### Calculated density of states near the Fermi level and density of crystals that contain selenium

In this example, 8 crystals that contain selenium are compared. Their density of states near the Fermi level and density were calculated with PBEsol, using VASP 6.6.1.

```
crystal             DOS within 0.2 eV of the Fermi level (states/eV per atom)  density (g/cm³)
TiNbSe4 (R-3m)                                                           0.77             6.69
Ni2SeO (R-3m)                                                            0.76             7.76
BiSe3 (R3m)                                                              0.70             7.49
Sb2TeSe (R-3m)                                                           0.54             6.85
MgHfCu2Se4 (P-3m1)                                                       0.45             5.82
CoPdTe2Se2 (P2/m)                                                        0.38             7.78
HgGeTeSe (P4/mmm)                                                        0.32             8.10
KLaSn2Se6 (P4/mmm)                                                       0.30             5.15
```

- The lowest density in this set, 5.15 g/cm³, belongs to KLaSn2Se6, and the highest density, 8.10 g/cm³, belongs to HgGeTeSe.
- If the density and the density of states near the Fermi level of the crystals are compared, no clear pattern is found.
- For the 3 crystals that contain tellurium, the density averages 7.58 g/cm³. The remaining crystals average 6.58 g/cm³.